## Computed density of states near the Fermi level, distance to the site's neighbours and change in volume per atom of scandium-doped crystals

We ran r2SCAN calculations in the unnamed plane-wave code on 11 scandium-doped crystals, and the table shows the resulting density of states near the Fermi level, distance to the site's neighbours and change in volume per atom.

| crystal | crystal structure | defect | DOS within 0.4 eV of the Fermi level (states/eV per atom) | mean distance to neighbours (Å) | change in volume (%) |
|---|---|---|---|---|---|
| YB2C2 | P4/mbm | Sc-doped, cell of 40 atoms | 0.17 | 2.671 | -1.2 |
| ZrB2 | P6/mmm | Sc-doped, cell of 54 atoms | 0.08 | 2.535 | -0.2 |
| HfN | rock salt | Sc-doped, cell of 54 atoms | 0.26 | 2.262 | -0.1 |
| NbN | WC type | Sc-doped, cell of 36 atoms | 0.27 | 2.266 | 0.1 |
| TaRe | Cmmm | Sc-doped, cell of 32 atoms | 0.46 | 2.782 | 0.2 |
| NbC | rock salt | Sc-doped, cell of 32 atoms | 0.35 | 2.263 | 0.4 |
| Ta3Nb2VC3 | P3m1 | Sc-doped, cell of 36 atoms | 0.40 | 2.260 | 0.5 |
| Au | fcc | Sc-doped, cell of 27 atoms | 0.33 | 2.896 | 0.5 |
| Ti4As3 | I-43d | Sc-doped, cell of 28 atoms | 0.73 | 2.796 | 1.2 |
| IrO2 | P4_2/mnm | Sc-doped, cell of 24 atoms | 0.46 | 2.049 | 1.6 |
| AlNi | CsCl type | Sc-doped, cell of 32 atoms | 0.48 | 2.675 | 3.9 |

On the whole, the density of states near the Fermi level follows the change in volume per atom: where the change in volume per atom is larger, the density of states near the Fermi level tends to be higher too. One exception to this is Sc-doped Au, which has a larger change in volume per atom than Sc-doped TaRe (0.5 % against 0.2 %), yet its density of states near the Fermi level of 0.33 states/eV per atom is lower than the 0.46 states/eV per atom of Sc-doped TaRe. Of all the crystals in the table, Sc-doped AlNi has the largest change in volume per atom at 3.9 %, while Sc-doped YB2C2 has the smallest at -1.2 %.